# Calculated density of states near the Fermi level and defect formation energy for point defects in crystals that contain zirconium

Listed here are 12 point defects in crystals that contain zirconium together with their density of states near the Fermi level and defect formation energy. The values come from r2SCAN calculations run in VASP.

```
crystal     crystal structure                                                    defect  DOS within 0.4 eV of the Fermi level (states/eV per atom)  defect formation energy (eV)
Zr2Hf4C3N3                 Cm        Hf vacancy (next to 3 C and 3 N), cell of 23 atoms                                                       0.14                          5.54
Zr2TaC               P6_3/mmc                              Zr vacancy, cell of 31 atoms                                                       0.68                          4.58
Zr3Sn                   Pm-3n                              Sn vacancy, cell of 31 atoms                                                       1.23                          4.41
ZrHf4N5                  I4/m       N vacancy (next to 4 Hf and 2 Zr), cell of 29 atoms                                                       0.31                          3.55
ZrAl2Ga                I4/mmm                       Al-on-Zr antisite, cell of 36 atoms                                                       0.30                          3.15
ZrAg                   P4/nmm                              Zr vacancy, cell of 31 atoms                                                       0.59                          2.85
Zr2HfTiSi4                 Pm                Si vacancy (site 1 of 4), cell of 31 atoms                                                       0.44                          2.76
Zr2TiN3                I4/mmm                              Ti vacancy, cell of 29 atoms                                                       0.27                          1.82
ZrHfH4                   Imma  H vacancy (next to 6 H, 3 Hf and 1 Zr), cell of 23 atoms                                                       0.21                          0.78
Zr2Al3Au                 R-3m                       Al-on-Au antisite, cell of 48 atoms                                                       0.63                          0.37
Zr2TiPtSi4                 Pm                       Zr-on-Ti antisite, cell of 32 atoms                                                       0.46                          0.06
ZrTaC2                   R-3m                       Zr-on-Ta antisite, cell of 28 atoms                                                       0.25                         -0.51
```

The defect formation energy does not follow the density of states near the Fermi level in any clear way across this set. The 3 crystals that contain nitrogen have a mean density of states near the Fermi level of 0.24 states/eV per atom, while the others have a mean of 0.53 states/eV per atom. The highest density of states near the Fermi level in the table belongs to the Sn vacancy in Zr3Sn, at 1.23 states/eV per atom, and the lowest to the Hf vacancy in Zr2Hf4C3N3, at 0.14 states/eV per atom. All defects are taken as neutral. Their energies refer to atoms exchanged with the pure elements.